### Computed values for crystals of three elements: elastic constant C44, formation energy, volume per atom and elastic constant C12

Below, 13 crystals of three elements are compared by their elastic constant C44, formation energy, volume per atom and elastic constant C12, each calculated with r2SCAN as implemented in VASP.

| crystal | C44 (GPa) | formation energy (eV/atom) | volume per atom (Å³) | C12 (GPa) |
|---|---|---|---|---|
| K2PtC2 (P-3m1) | 6 | −0.228 | 23.8 | 19.9 |
| Mg2TeSe (I-42d) | 23 | −1.252 | 29.7 | 37.6 |
| Mg3Hg2Se5 (I-4m2) | 24 | −0.969 | 27.5 | 30.4 |
| Ge2TeS (P4/mmm) | 28 | 0.027 | 23.4 | 54.4 |
| AlCuTe2 (I-42d) | 37 | −0.431 | 27.4 | 43.4 |
| In3AsP2 (I-4m2) | 43 | −0.372 | 26.6 | 27.6 |
| YAgSi (P-62m) | 71 | −0.656 | 20.0 | 51.0 |
| ZrPtGe (half-Heusler) | 80 | −1.134 | 19.6 | 124.6 |
| Sc2InN3 (P-3m1) | 107 | −1.437 | 11.9 | 111.9 |
| PbTiO3 (cubic perovskite) | 109 | −2.564 | 12.1 | 128.7 |
| HfWC (P3m1) | 125 | −0.509 | 14.0 | 169.0 |
| BaTiO3 (cubic perovskite) | 134 | −3.451 | 12.8 | 112.8 |
| TaW2N3 (R32) | 164 | −0.564 | 10.4 | 209.8 |

Looking down the table, the crystals with a higher elastic constant C12 mostly show a higher elastic constant C44 as well. Not every crystal follows this pattern. Compare Mg2TeSe and In3AsP2, whose elastic constant C12 values are 37.6 GPa and 27.6 GPa, respectively. Although the elastic constant C12 of Mg2TeSe is higher, its elastic constant C44 (23 GPa) is lower than that of In3AsP2 (43 GPa). The elastic constant C12 spans from 19.9 GPa for K2PtC2 up to 209.8 GPa for TaW2N3.